### Calculated values: formation energy and maximum atomic spin moment of crystals that contain iron

Listed below are the formation energy and maximum atomic spin moment of 6 crystals that contain iron. All values were calculated with OFR2 in VASP.

```
crystal	structure	formation energy (eV/atom)	max. spin moment of an atom (μB)
MnFe3	Fm-3m	0.0557	2.19
Fe3Sn	Cu3Au type	0.0827	2.43
Fe2Ni2Pd5Si	P4/mmm	-0.0530	3.02
Ba2Al3FeO8	P3	-2.7666	3.85
FeCo	CsCl type	-0.1041	2.81
MnFe2Co	P4/mmm	0.0141	2.48
```

In the table, the largest maximum atomic spin moment belongs to Ba2Al3FeO8 (3.85 μB) and the smallest maximum atomic spin moment to MnFe3 (2.19 μB). As a tendency, a smaller maximum atomic spin moment is found together with a higher formation energy. Against this tendency, Fe3Sn has a higher formation energy than MnFe3 (0.0827 eV/atom and 0.0557 eV/atom) and still a larger maximum atomic spin moment (2.43 μB and 2.19 μB).